Here we consider 12 crystals that contain magnesium and report their band gap and effective electron mass, which were calculated at the PBEsol level with CP2K 2026.2. Note that the mean atomic mass is determined by the composition, not by the calculations.

| crystal | mean atomic mass (u) | band gap (eV) | electron mass (mₑ) |
|---|---|---|---|
| BaMg2Sb2 (P-3m1) | 85.89 | 0.71 | 0.3 |
| MgZnSe2 (P-4m2) | 61.91 | 1.52 | 0.1 |
| Ba2MgTeO6 (Fm-3m) | 52.26 | 1.95 | 0.3 |
| MgTeO4 (Cmcm) | 35.98 | 1.71 | 0.4 |
| YMgGaO4 (I4mm) | 35.28 | 2.95 | 0.3 |
| Mg2SnO4 (I-42d) | 33.05 | 2.00 | 0.3 |
| MgAl4HgO8 (F-43m) | 32.92 | 2.39 | 0.3 |
| MgAlGaO4 (R3m) | 26.43 | 2.84 | 0.3 |
| Mg5ZnO6 (P-3m1) | 23.57 | 3.32 | 0.4 |
| Mg2VBO6 (R3) | 20.64 | 2.95 | 2.6 |
| Mg2SiO4 (I-42d) | 20.10 | 4.48 | 0.4 |
| CaMgC2O6 (R-3) | 18.44 | 5.08 | 1.7 |

On the whole, the band gap is smaller where the mean atomic mass is higher, although the trend is not strict. Among the departures from this tendency is YMgGaO4. Its mean atomic mass of 35.28 u exceeds the 32.92 u of MgAl4HgO8, whereas its band gap (2.95 eV) is larger than the 2.39 eV found for MgAl4HgO8. The band gap ranges from 0.71 eV for BaMg2Sb2 to 5.08 eV for CaMgC2O6.